The table lists 12 crystals that contain germanium. For each, the density, bulk modulus and elastic constant C13 come from LDA calculations run in the unnamed code.

| crystal | structure | density (g/cm³) | bulk modulus (GPa) | C13 (GPa) |
|---|---|---|---|---|
| GeO2 | P4_12_12 | 4.200 | 19.50 | 11 |
| Si11Ge | R3 | 2.660 | 94.78 | 39 |
| GeTe | R3m | 6.513 | 47.39 | 28 |
| MgGeN2 | R3m | 4.464 | 148.58 | 65 |
| LaNbGe2O8 | I-4m2 | 5.667 | 188.17 | 128 |
| ZnCr6GeC2 | P4/mmm | 7.327 | 262.01 | 132 |
| LaNbSiGeO8 | I-4m2 | 5.367 | 200.27 | 137 |
| MgGeO3 | R-3 | 5.083 | 191.05 | 94 |
| ZnCo6GeC2 | P4/mmm | 8.785 | 272.47 | 163 |
| Cs2GeI5Br | I4mm | 5.299 | 17.99 | 14 |
| TaGeC2 | P6_3mc | 8.979 | 188.35 | 102 |
| Mn3Ge2Pb | P6/mmm | 9.395 | 149.62 | 85 |

Crystals with a higher bulk modulus mostly have a higher elastic constant C13 as well, though not without exceptions. Not every pair follows the tendency. MgGeO3 has a higher bulk modulus than LaNbGe2O8 (191.05 GPa against 188.17 GPa), yet its elastic constant C13 of 94 GPa is lower than the 128 GPa of LaNbGe2O8.